Table of distance to the site's neighbours and density of states near the Fermi level for point defects in crystals that contain tungsten

We calculated the distance to the site's neighbours and density of states near the Fermi level of 12 point defects in crystals that contain tungsten with PBEsol, using VASP 6.6.1, and collected the results in this table.

\begin{tabular}{lrrrr}
\hline
crystal & crystal structure & defect & mean distance to neighbours (Å) & DOS within 0.4 eV of the Fermi level (states/eV per atom) \\
\hline
IrWO4 & P-42\_1m & 12.5\% Nb & 2.0138 & 0.43 \\
WMoN2 & P6\_3/mmc & C-doped, cell of 32 atoms & 2.1607 & 0.37 \\
W4MoN5 & P-6m2 & Ta-doped, cell of 40 atoms & 2.1901 & 0.51 \\
NbWCN & Pmma & 25\% Mo & 2.1986 & 0.27 \\
Ta2W3CN4 & P-6m2 & 8.33\% O & 2.3228 & 0.38 \\
TaW2N3 & P-6m2 & 5.56\% O & 2.3270 & 0.37 \\
W5Si8Ge2 & I4mm & 10\% Nb & 2.6602 & 0.19 \\
WMo3 & Immm & 16.7\% Ta & 2.7397 & 0.51 \\
WMo2 & CdI2 type & 25\% Nb, +1.2\% biaxial strain in the (0001) plane & 2.7484 & 0.56 \\
WSiGe & I4mm & Bi-doped, cell of 27 atoms & 2.7764 & 0.23 \\
NbAl10W & P312 & Si-doped, cell of 48 atoms & 2.7812 & 0.31 \\
Ti3Al11W2 & P4mm & 9.09\% Sn & 2.8657 & 0.47 \\
\hline
\end{tabular}

The density of states near the Fermi level doesn't follow the distance to the site's neighbours in any obvious pattern across this table. Among these, Ti3Al11W2 with 9.09% Sn has the largest distance to the site's neighbours (2.8657 Å) and IrWO4 with 12.5% Nb has the smallest distance to the site's neighbours (2.0138 Å).